The table lists electron affinity, ionisation energy and band gap for 8 films with (110) faces, calculated at the HSE06@PBE level with GPAW. The geometries were relaxed with PBE prior to these calculations.

```
crystal	crystal structure	film	electron affinity (eV)	ionisation energy (eV)	band gap (eV)
BaO(110)	rock salt	6.0 Å	1.426	3.66	2.2
Ga5Sb3As2(110)	–	11 Å, As at the surface	4.059	4.90	0.8
Ga2SbAs(110)	–	9 Å, As at the surface	4.017	5.01	1.0
ZnTe(110)	zinc blende	13.1 Å	3.382	5.68	2.3
LaOF(110)	half-Heusler	10.2 Å	0.772	5.90	5.1
MgSiN2(110)	I-42d	6.5 Å	2.579	6.15	3.6
Na2BrF(110)	P4/mmm	11.2 Å	1.828	7.91	6.1
Lu2Si2O7(110)	C2/m	15.9 Å	2.141	8.04	5.9
```

Crystals with a higher ionisation energy mostly have a larger band gap as well, though not without exception. Compare Ga5Sb3As2(110) with BaO(110): the ionisation energy is 4.90 eV against 3.66 eV, while the band gap is 0.8 eV against 2.2 eV, so the band gap of Ga5Sb3As2(110) is smaller despite its higher ionisation energy.